## Volume per atom, transverse speed of sound and shear modulus of crystals of three elements

For 16 crystals of three elements, the volume per atom, transverse speed of sound and shear modulus given below were obtained from MACE-MPA-0+D3(BJ) calculations carried out in MACE 0.3.16. Unlike the other columns, the mean atomic mass is determined by the formula alone and was not calculated.

```
crystal         structure  volume per atom (Å³)  transverse speed of sound (km/s)  shear modulus (GPa)  mean atomic mass (u)
Sc7AlN8              Fmm2                 12.69                             4.545                   77                  28.4
MgGeO3               R-3c                 11.02                             3.792                   63                  29.0
Mg3CdO4             P-43m                 12.93                             3.034                   37                  31.2
CaZrO3   cubic perovskite                 14.19                             4.406                   81                  35.9
SiTeO4               Cmmm                 10.99                             3.702                   76                  36.6
SiSnC2              P-4m2                 12.98                             3.982                   87                  42.7
SrZrO3             P4/mbm                 14.17                             4.110                   90                  45.4
Ce3ZrO8              C2/m                 12.80                             3.156                   69                  53.3
B6Sb5N               P31m                 15.71                             2.780                   47                  57.3
GaAlAs2             P-4m2                 22.85                             2.821                   36                  61.6
La5YO9               P3m1                 15.69                             2.279                   34                  61.8
AuSbO4               C2/c                 16.92                             1.743                   19                  63.8
AlGaSe3               R32                 20.73                             2.204                   26                  66.7
CuAgS                Cmcm                 17.94                             1.258                   10                  67.8
Lu3YO6                 R3                 13.65                             2.968                   76                  71.0
HgZnTe2            P6_3mc                 31.79                             1.516                   16                 130.3
```

No crystal in the table exceeds the shear modulus of SrZrO3 (90 GPa), and none falls below that of CuAgS (10 GPa). Shear modulus and transverse speed of sound are positively correlated in this set: crystals whose shear modulus is higher mostly have a higher transverse speed of sound. Compared with MgGeO3, Lu3YO6 combines a higher shear modulus (76 GPa versus 63 GPa) with a lower transverse speed of sound (2.968 km/s versus 3.792 km/s), contrary to the tendency stated above. For Sc7AlN8 and Lu3YO6, the shear modulus is almost the same (77 GPa versus 76 GPa), whereas the transverse speed of sound differs clearly (4.545 km/s versus 2.968 km/s). For the crystals that contain zirconium, 3 in number, the shear modulus averages 80 GPa. The others average 46 GPa.